What follows is a table of 11 films that contain zinc. For each, the mean nearest-neighbour distance and band gap come from calculations with PBE, carried out in GPAW 26.7.0.

| crystal | crystal structure | film | mean nearest-neighbour distance (Å) | band gap (eV) |
|---|---|---|---|---|
| Zn2Cu5Au3(110) | – | 10 Å, Zn at the surface | 2.65 | 0.00 |
| Li3Zn2Al5(110) | – | 11 Å, Zn at the surface | 2.73 | 0.00 |
| TiZn2Cu(110) | – | 8 Å, Ti at the surface | 2.66 | 0.00 |
| MgZnIn(001) | – | 10 Å, In at the surface | 2.87 | 0.00 |
| Mg2Zn(001) | – | 10 Å, Mg at the surface | 2.93 | 0.00 |
| Ba3Zn2As4(010) | C2/m | 6.8 Å | 2.70 | 0.00 |
| Ca2ZnPt(010) | Amm2 | 4.2 Å | 2.70 | 0.00 |
| MgZnO2(110) | P4/mmm | 4.3 Å | 2.13 | 1.21 |
| ZnS(110) | zinc blende | 15.4 Å | 2.32 | 2.22 |
| ZnSe(10-10) | wurtzite | 3.5 Å | 2.40 | 2.23 |
| Zn2SeS(11-20) | R3m | 4.0 Å | 2.31 | 2.61 |

On the whole, the band gap and the mean nearest-neighbour distance move in opposite directions: where the band gap is larger, the mean nearest-neighbour distance is usually smaller. The tendency does not hold everywhere. Compared with MgZnO2(110), ZnSe(10-10) has a larger band gap (2.23 eV against 1.21 eV) but a larger mean nearest-neighbour distance (2.40 Å against 2.13 Å). No crystal here exceeds Mg2Zn(001) in mean nearest-neighbour distance, which reaches 2.93 Å, and none falls below MgZnO2(110), at 2.13 Å.